Computed net spin moments per atom: crystals that contain manganese

VASP calculations with optB86b-vdW give the net spin moments per atom listed here for 18 crystals that contain manganese. Structures had been relaxed with PBE before these calculations. Unlike the other columns, mean atomic mass needs no calculation beyond the formula.

\begin{tabular}{lrr}
\hline
crystal & net moment per atom (μB) & mean atomic mass (u) \\
\hline
LuMn6Ge2Sn4 (P6/mmm) & 0.93 & 86.52 \\
MnInNi2 (Heusler) & 1.05 & 71.79 \\
NbMnP2 (P-3m1) & 0.48 & 52.45 \\
Mn2Sb (P-62m) & 1.78 & 77.21 \\
Mn3CoB2 (Fmm2) & 0.44 & 40.89 \\
ScMn6Ge2Sn4 (P6/mmm) & 0.92 & 76.51 \\
Mn2PdPt (Pmmm) & 0.00 & 102.84 \\
Mn2As (P-62m) & 1.67 & 61.60 \\
Mn3Sn (P6\_3/mmc) & 1.30 & 70.88 \\
MnCoAs (half-Heusler) & 1.00 & 62.93 \\
Mn2PdIr (P4/mmm) & 0.00 & 102.13 \\
MnZn3 (Cu3Au type) & 0.63 & 62.77 \\
Mn2Co2SbAs (P-4m2) & 1.00 & 70.74 \\
MnBiO3 (R3) & 0.20 & 62.38 \\
Mn3TeS2 (P3m1) & 2.41 & 59.42 \\
MnCoSb (half-Heusler) & 1.00 & 78.54 \\
YMn6Ge2Sn4 (P6/mmm) & 0.93 & 79.89 \\
HfMn6Ge2Sn4 (P6/mmm) & 0.94 & 86.79 \\
\hline
\end{tabular}

Sorting by the mean atomic mass leaves the net spin moment per atom without a clear pattern.